This table gives electron affinity, ionisation energy and minimum direct gap for 15 films with (10-10) faces. They were computed in VASP 6.6.1 at the PBEsol level. The crystal structures were relaxed beforehand with PBE.

```
crystal	crystal structure	film	electron affinity (eV)	ionisation energy (eV)	minimum direct gap (eV)
ZnO(10-10)	–	11 Å, Zn at the surface	5.03	5.89	0.86
CdS(10-10)	P6_3mc	3.6 Å	4.03	5.83	1.80
CdSe(10-10)	wurtzite	11.4 Å	4.65	5.73	1.08
ZnSe(10-10)	wurtzite	10.5 Å	4.14	5.72	1.58
AlN(10-10)	wurtzite	8.1 Å	3.18	5.68	2.57
CuCl(10-10)	wurtzite	16.6 Å	4.35	5.21	0.86
InP(10-10)	wurtzite	14.6 Å	4.38	5.17	0.79
Cs2BrCl(10-10)	R-3m	8.9 Å	1.90	5.07	3.26
Sc2AlN3(10-10)	P-3m1	5.4 Å	3.21	5.00	1.80
Pb6SeS5(10-10)	P-3m1	11.1 Å	4.12	4.93	0.81
SiC(10-10)	wurtzite	10.7 Å, H-capped	2.31	4.92	2.88
MgS(10-10)	P6_3mc	3.5 Å	3.65	4.76	1.12
SiGe(10-10)	wurtzite	10.3 Å, H-capped	3.64	4.40	0.77
NaSrP(10-10)	P-62m	13.3 Å	2.13	2.70	0.57
BaLiBi(10-10)	P-62m	14.5 Å	2.22	2.67	0.44
```

ZnO(10-10) has the highest ionisation energy, 5.89 eV, while BaLiBi(10-10) has the lowest, 2.67 eV. Across the table, the electron affinity tends to be larger in crystals whose ionisation energy is higher. The tendency does not hold for AlN(10-10) and Pb6SeS5(10-10). Although the ionisation energy of AlN(10-10), 5.68 eV, is higher than that of Pb6SeS5(10-10), 4.93 eV, its electron affinity of 3.18 eV is smaller than the 4.12 eV of Pb6SeS5(10-10). CdSe(10-10) and AlN(10-10) show that a similar ionisation energy need not mean a similar electron affinity. The ionisation energies are 5.73 eV and 5.68 eV, the electron affinities 4.65 eV and 3.18 eV.